## Survey of densities of states near the Fermi level in crystals of space group P6/mmm

This table brings together the densities of states near the Fermi level of 16 crystals of space group P6/mmm. The numbers come from calculations with PBE in FLEUR. Before these calculations, all structures had been relaxed with PBEsol. The mean atomic mass listed for each crystal is fixed by its formula and is not an outcome of the calculations.

```
crystal  DOS within 0.2 eV of the Fermi level (states/eV per atom)  mean atomic mass (u)
YAl2Ru3                                                      1.176                 74.35
ZrTi2                                                        1.076                 62.32
RbLi4La                                                      0.870                 42.02
CrB2                                                         0.855                 24.54
ZnCo                                                         0.675                 62.16
SrPt5                                                        0.575                177.17
YCu5                                                         0.553                 67.77
ZrCo3B2                                                      0.546                 48.27
BaSn5                                                        0.500                121.81
Sn                                                           0.488                118.71
LaHg5                                                        0.475                190.31
SrZn5                                                        0.374                 69.09
TaB2                                                         0.325                 67.52
TiB2                                                         0.126                 23.16
HfB2                                                         0.099                 66.70
ZrB2                                                         0.098                 37.61
```

Among these crystals, YAl2Ru3 has the highest density of states near the Fermi level, at 1.176 states/eV per atom, while ZrB2 has the lowest density of states near the Fermi level, at 0.098 states/eV per atom. Sorting by mean atomic mass leaves the density of states near the Fermi level without a clear pattern. Take YCu5 and HfB2. Their mean atomic mass is almost the same, 67.77 u and 66.70 u, but the density of states near the Fermi level comes out clearly different, 0.553 states/eV per atom and 0.099 states/eV per atom.